Table of crystals that contain nitrogen with their formation energies

Here are 9 crystals that contain nitrogen with their formation energies. The values come from PBEsol calculations run in Quantum ESPRESSO 7.5. The mean atomic mass isn't a calculated result. It follows directly from the formula.

| crystal | structure | formation energy (eV/atom) | mean atomic mass (u) |
|---|---|---|---|
| Ti5VN6 | C2/m | -1.8360 | 31 |
| Ti3MoN2 | Imm2 | -1.2303 | 45 |
| YAl2InN4 | C2/m | -0.9688 | 39 |
| NbMoN2 | P4/mmm | -0.7408 | 54 |
| NbMo3C2N2 | Pmm2 | -0.6314 | 54 |
| AlGa2BP3N | Pm | -0.3928 | 36 |
| V3In2N | P4_132 | -0.2137 | 66 |
| Ga3In5N8 | Cmm2 | -0.2098 | 56 |
| In4Br2N3Cl | Cm | -0.1372 | 70 |

Crystals with a higher mean atomic mass mostly have a higher formation energy as well, though not in every case. Ti3MoN2 and AlGa2BP3N go against it. The mean atomic mass of Ti3MoN2 is higher than that of AlGa2BP3N (45 u and 36 u), but the formation energy of Ti3MoN2 is lower: -1.2303 eV/atom compared with -0.3928 eV/atom. For the 4 crystals that contain indium, the mean formation energy is -0.3824 eV/atom. For all the others it is -0.9663 eV/atom. Bear in mind that some of these crystals exist only on paper, and calculations like these don't show which ones can be made.